### Crystals of space group P-43m: volume per atom and band gap

We consider here 8 crystals of space group P-43m, whose volume per atom and band gap were computed with PBE in VASP 6.6.1 and are listed in the table that follows.

| crystal | volume per atom (Å³) | band gap (eV) |
|---|---|---|
| Rb4MoSe4 | 38.4 | 0.3 |
| CdHg3Se4 | 30.6 | 0.0 |
| Ca4MgGe4Pb3 | 29.7 | 0.0 |
| GaIn3As4 | 28.1 | 0.0 |
| Cu3AgBr4 | 25.3 | 0.4 |
| In3BP4 | 21.9 | 0.5 |
| Ta4GeC3 | 16.4 | 0.0 |
| B3SbN4 | 8.5 | 0.0 |

The extremes of volume per atom are found in Rb4MoSe4 (38.4 Å³) and B3SbN4 (8.5 Å³). One looks in vain here for a systematic link between the volume per atom and the band gap.